Each row of the table is one of 7 fluorine vacancies in crystals that contain fluorine, and the columns give the maximum shift of a host atom and outward shift of the neighbours. These values were obtained by calculation with r2SCAN+rVV10 in the unnamed code.

| crystal | crystal structure | defect | max. shift of a host atom (Å) | mean outward shift of neighbours (Å) |
|---|---|---|---|---|
| Tl2SiF6 | Fm-3m | F vacancy, cell of 35 atoms | 0.09 | 0.091 |
| BaAlGeF | P4/nmm | F vacancy, cell of 31 atoms | 0.18 | 0.162 |
| PdF5 | C2/c | F vacancy (site 3 of 3), cell of 35 atoms | 0.14 | 0.026 |
| PdAs2F12 | P-1 | F vacancy (site 1 of 6), cell of 29 atoms | 0.66 | 0.077 |
| KMgF3 | cubic perovskite | F vacancy, cell of 39 atoms | 0.04 | −0.004 |
| MnF2 | P4_2/mnm | F vacancy, cell of 23 atoms | 0.21 | −0.121 |
| LaOF | R-3m | F vacancy, cell of 23 atoms | 0.02 | −0.008 |

Plotting outward shift of the neighbours against maximum shift of a host atom for these crystals would give no clear trend. The largest outward shift of the neighbours belongs to the F vacancy in BaAlGeF (0.162 Å), the smallest to the F vacancy in MnF2 (−0.121 Å).